### Calculated lattice parameter b and volume per atom for crystals of space group Pbam

Here we list lattice parameter b and volume per atom for 11 crystals of space group Pbam. The calculations used PET-OMAD-S and were run in UPET. Mean atomic mass comes from the chemical formula, not from the calculations.

| crystal | mean atomic mass (u) | b (Å) | volume per atom (Å³) |
|---|---|---|---|
| V2O5 | 26 | 11.8501 | 14.0 |
| Ta2O5 | 63 | 11.8835 | 17.6 |
| Ca5Ga2As6 | 61 | 13.0401 | 23.2 |
| Sc2Pt3Si2 | 104 | 8.6654 | 15.8 |
| Al4Bi2O9 | 45 | 8.1555 | 11.9 |
| Cd2SnO4 | 58 | 9.9116 | 12.7 |
| Nb2O5 | 38 | 11.9595 | 17.5 |
| Zn2SnO4 | 45 | 9.5710 | 11.6 |
| Ba2PbO4 | 78 | 10.6044 | 17.7 |
| Cd2PbO4 | 71 | 9.9491 | 13.4 |
| Sr2HfO4 | 60 | 10.1684 | 14.5 |

The table shows a trend. Where the volume per atom is larger, the lattice parameter b is mostly larger. One exception is Sc2Pt3Si2. It has a larger volume per atom than Cd2PbO4 (15.8 Å³ against 13.4 Å³), but its lattice parameter b is smaller (8.6654 Å against 9.9491 Å). Likewise, Ba2PbO4 has a larger volume per atom than Nb2O5, 17.7 Å³ against 17.5 Å³, but a smaller lattice parameter b, 10.6044 Å against 11.9595 Å.